With SCAN in GPAW, the density of states near the Fermi level and Fermi velocity were calculated for 8 crystals of three elements. The results are listed in the table. Before these calculations, the structures had been relaxed with PBE. No calculation gives the mean atomic mass. It is read from the formula.

\begin{tabular}{lrrrr}
\hline
crystal & structure & DOS within 0.2 eV of the Fermi level (states/eV per atom) & mean atomic mass (u) & mean Fermi velocity (×10⁵ m/s) \\
\hline
Fe2PI & P-6m2 & 1.2 & 67 & 2.3 \\
Co2PI & P-6m2 & 0.7 & 69 & 3.3 \\
Sc2GaPt & Heusler & 0.5 & 89 & 5.7 \\
MnCrTe2 & R3m & 0.4 & 91 & 4.2 \\
TaCo2Ru & P4/mmm & 0.9 & 100 & 3.4 \\
InAuPd2 & Heusler & 0.4 & 131 & 9.3 \\
TaWMo2 & P2/m & 0.4 & 139 & 7.7 \\
AuSbTe2 & R3m & 0.6 & 143 & 8.6 \\
\hline
\end{tabular}

In most cases, a higher mean atomic mass goes with a higher Fermi velocity. Exceptions may occur. Against this tendency, the Fermi velocity of TaCo2Ru (3.4 ×10⁵ m/s) is lower than that of Sc2GaPt (5.7 ×10⁵ m/s), although TaCo2Ru has a higher mean atomic mass (100 u against 89 u).